For this sheet I ran PBEsol calculations in VASP 6.6.1 on 11 crystals of three elements. The table gives the resulting mean nearest-neighbour distance and density. The mean atomic mass is not a result of my calculations. It follows directly from the formula.

```
crystal            mean nearest-neighbour distance (Å)  density (g/cm³)  mean atomic mass (u)
Ta3VB4 (Cm)                                      2.098            12.44                    80
InPd2Sb (P-6m2)                                  2.718             9.43                   112
BaMnO3 (P6_3/mmc)                                2.089             5.91                    48
K4PbO4 (P-1)                                     2.343             3.81                    48
AlInP2 (F-43m)                                   2.419             3.71                    51
Fe6CoNi (P4/mmm)                                 2.424             8.53                    57
Al2NiOs (P4/mmm)                                 2.545             9.92                    76
AlTl5Bi6 (I4/mmm)                                3.383            10.93                   192
NbSi4C5 (R3m)                                    1.910             3.99                    27
SrAsH (R3m)                                      1.954             4.23                    55
IrRu3Se8 (R-3)                                   2.452             8.97                    94
```

Among these crystals, the density of Ta3VB4 is highest, at 12.44 g/cm³, while that of AlInP2 is lowest, at 3.71 g/cm³. Crystals with a higher density mostly have a higher mean atomic mass as well. I note an exception in Ta3VB4 and InPd2Sb: Ta3VB4 has the higher density (12.44 g/cm³, against 9.43 g/cm³ for InPd2Sb), while its mean atomic mass of 80 u is lower than the 112 u of InPd2Sb. Although the atoms of InPd2Sb are heavier, InPd2Sb is the less dense of the two. The reason is its larger volume per atom, 19.78 Å³ compared with 10.63 Å³ for Ta3VB4. The same happens for Al2NiOs and IrRu3Se8. Of the two, Al2NiOs has the higher density (9.92 g/cm³, compared with 8.97 g/cm³ for IrRu3Se8), and still its mean atomic mass, 76 u, is lower than the 94 u I get for IrRu3Se8. I find IrRu3Se8 less dense than Al2NiOs despite its heavier atoms. This follows from the room each atom occupies, 17.39 Å³ in IrRu3Se8 against 12.67 Å³ in Al2NiOs.